# Volume per atom and density of states near the Fermi level across a set of crystals that contain carbon

For 8 crystals that contain carbon, the table gives the volume per atom and density of states near the Fermi level obtained from PBE+D3(BJ) calculations in the unnamed plane-wave code. The column of mean atomic mass needs no calculation, since it follows from the formula.

| crystal | mean atomic mass (u) | volume per atom (Å³) | DOS within 0.2 eV of the Fermi level (states/eV per atom) |
|---|---|---|---|
| SiC3 (Pmm2) | 16.03 | 11.595 | 0.1 |
| KC3 (I4/mcm) | 18.78 | 28.550 | 2.5 |
| ZnSiCS (R3m) | 34.38 | 15.414 | 0.2 |
| Ge3SnC4 (P3m1) | 48.08 | 15.824 | 0.2 |
| Ge3PbC4 (P3m1) | 59.14 | 16.093 | 0.5 |
| TiSnPbC (Pmm2) | 96.45 | 21.717 | 0.6 |
| VSnPbC (Pmm2) | 97.22 | 21.358 | 0.7 |
| HfSnPbC (Pmm2) | 129.10 | 23.213 | 0.5 |

Where the volume per atom is larger, the density of states near the Fermi level is usually higher too. The tendency does not hold for HfSnPbC and VSnPbC. Of the two, HfSnPbC has the larger volume per atom (23.213 Å³ against 21.358 Å³), while its density of states near the Fermi level is lower: 0.5 states/eV per atom against 0.7 states/eV per atom. At 28.550 Å³, the volume per atom of KC3 is the largest in the set. That of SiC3, 11.595 Å³, is the smallest.